Films that contain nitrogen and their calculated work function and density of states near the Fermi level

The following table summarises the work function and density of states near the Fermi level of 11 films that contain nitrogen, each calculated with PBEsol as implemented in SIESTA. The geometries entering these calculations come from a prior relaxation with PBE.

<table>
<tr><th>crystal</th><th>crystal structure</th><th>film</th><th>work function (eV)</th><th>DOS within 0.2 eV of the Fermi level (states/eV per atom)</th></tr>
<tr><td>ZrHf2CN2(001)</td><td>I4/mmm</td><td>6.9 Å</td><td>2.4</td><td>0.2</td></tr>
<tr><td>ZrHfCN(11-20)</td><td>R3m</td><td>8.2 Å</td><td>2.9</td><td>0.3</td></tr>
<tr><td>TaWN2(11-20)</td><td>P3m1</td><td>7.7 Å</td><td>3.6</td><td>0.4</td></tr>
<tr><td>Hf4N3(100)</td><td>I4/mmm</td><td>11.3 Å</td><td>2.5</td><td>0.5</td></tr>
<tr><td>Ti4Al2CN(10-10)</td><td>P-3m1</td><td>7.9 Å</td><td>3.4</td><td>0.7</td></tr>
<tr><td>TiNb3N4(100)</td><td>Imm2</td><td>4.4 Å</td><td>3.4</td><td>0.7</td></tr>
<tr><td>NbN(10-10)</td><td>NiAs type</td><td>5.2 Å</td><td>3.0</td><td>0.8</td></tr>
<tr><td>MgRuN2(11-20)</td><td>R3m</td><td>4.9 Å</td><td>3.9</td><td>0.8</td></tr>
<tr><td>TaVN2(11-20)</td><td>P-6m2</td><td>4.3 Å</td><td>3.7</td><td>1.0</td></tr>
<tr><td>ZrTiN(100)</td><td>Pmn2_1</td><td>4.8 Å</td><td>2.9</td><td>1.0</td></tr>
<tr><td>Ti2N(100)</td><td>rutile</td><td>7.4 Å</td><td>2.5</td><td>1.2</td></tr>
</table>

The highest density of states near the Fermi level in the table belongs to Ti2N(100), with 1.2 states/eV per atom, and the lowest density of states near the Fermi level to ZrHf2CN2(001), with 0.2 states/eV per atom. The density of states near the Fermi level does not follow the work function in any obvious way here.